Table of substitution energy, distance to the site's neighbours, maximum atomic spin moment and gap between filled and empty levels for iron-doped crystals

Calculated values of the substitution energy, distance to the site's neighbours, maximum atomic spin moment and gap between filled and empty levels for 8 iron-doped crystals are collected in the table. The calculations used r2SCAN+rVV10 in the unnamed code.

\begin{tabular}{lrrrrrr}
\hline
crystal & crystal structure & defect & substitution energy (eV) & mean distance to neighbours (Å) & max. spin moment of an atom (μB) & gap between filled and empty levels (eV) \\
\hline
Cu2SiS3 & Cc & Fe-doped, cell of 36 atoms & 0.54 & 2.26 & 3.426 & 0.000 \\
Cu2ZnSnS4 & I-42m & Fe-doped, cell of 32 atoms & 0.77 & 2.30 & 3.275 & 0.314 \\
Zn3Hg2Se5 & R3m & Fe-doped, cell of 30 atoms & 1.20 & 2.46 & 3.444 & 0.000 \\
Ge3N4 & P6\_3/m & Fe-doped, cell of 42 atoms & 2.13 & 1.85 & 3.059 & 0.146 \\
WS2 & P6\_3/mmc & Fe-doped, cell of 24 atoms & 3.07 & 2.37 & 2.577 & 0.000 \\
WMoSeS3 & P3m1 & Fe-doped, cell of 24 atoms & 3.23 & 2.36 & 2.455 & 0.000 \\
MoS2 & P6\_3/mmc & Fe-doped, +0.75\% biaxial strain in the (0001) plane, cell of 24 atoms & 3.25 & 2.34 & 2.341 & 0.098 \\
HfO2 & P4\_2/nmc & Fe-doped, cell of 48 atoms & 8.17 & 1.81 & 3.240 & 1.083 \\
\hline
\end{tabular}

A higher substitution energy mostly goes with a smaller maximum atomic spin moment in this table. Fe-doped HfO2 goes against this tendency. Its substitution energy is higher than that of Fe-doped WS2 (8.17 eV against 3.07 eV), yet its maximum atomic spin moment, 3.240 μB, is larger than the 2.577 μB of Fe-doped WS2. The maximum atomic spin moment ranges from 2.341 μB for Fe-doped MoS2 to 3.444 μB for Fe-doped Zn3Hg2Se5. Splitting the table, the 5 crystals that contain sulfur give a mean maximum atomic spin moment of 2.815 μB and the remaining ones 3.248 μB. For the defect energies, atoms are taken from or given to the pure elements, and the defects carry no charge.